The density and shear modulus below were calculated for 13 crystals of two elements with PET-MAD-S 1.6, using UPET. The column of mean atomic mass follows directly from each formula.

```json
[
  {"crystal": "LiH (rock salt)", "density (g/cm³)": 0.8, "mean atomic mass (u)": 4, "shear modulus (GPa)": 42.0},
  {"crystal": "Si3P4 (P31c)", "density (g/cm³)": 2.4, "mean atomic mass (u)": 30, "shear modulus (GPa)": 37.5},
  {"crystal": "CdS (wurtzite)", "density (g/cm³)": 4.7, "mean atomic mass (u)": 72, "shear modulus (GPa)": 14.9},
  {"crystal": "Ge11Sn (P3m1)", "density (g/cm³)": 5.3, "mean atomic mass (u)": 76, "shear modulus (GPa)": 34.5},
  {"crystal": "GeSe (R3m)", "density (g/cm³)": 5.3, "mean atomic mass (u)": 76, "shear modulus (GPa)": 21.7},
  {"crystal": "ZnSe2 (Pa-3)", "density (g/cm³)": 5.9, "mean atomic mass (u)": 74, "shear modulus (GPa)": 34.5},
  {"crystal": "CuTe (zinc blende)", "density (g/cm³)": 6.4, "mean atomic mass (u)": 96, "shear modulus (GPa)": 14.7},
  {"crystal": "Hf3S4 (C2/m)", "density (g/cm³)": 8.1, "mean atomic mass (u)": 95, "shear modulus (GPa)": 52.8},
  {"crystal": "NbRu2 (I4/mmm)", "density (g/cm³)": 10.8, "mean atomic mass (u)": 98, "shear modulus (GPa)": 47.4},
  {"crystal": "WP (WC type)", "density (g/cm³)": 12.3, "mean atomic mass (u)": 107, "shear modulus (GPa)": 130.5},
  {"crystal": "TaMo (CsCl type)", "density (g/cm³)": 13.7, "mean atomic mass (u)": 138, "shear modulus (GPa)": 76.4},
  {"crystal": "Pt3Ru7 (Amm2)", "density (g/cm³)": 15.3, "mean atomic mass (u)": 129, "shear modulus (GPa)": 127.3},
  {"crystal": "TaW7 (P-4m2)", "density (g/cm³)": 18.6, "mean atomic mass (u)": 183, "shear modulus (GPa)": 120.3}
]
```

Shear modulus ranges from 14.7 GPa for CuTe to 130.5 GPa for WP. Crystals with a higher density mostly have a higher shear modulus as well. Compare CuTe with LiH. With 6.4 g/cm³, CuTe has the higher density (against 0.8 g/cm³), yet its shear modulus of 14.7 GPa is lower than the 42.0 GPa of LiH.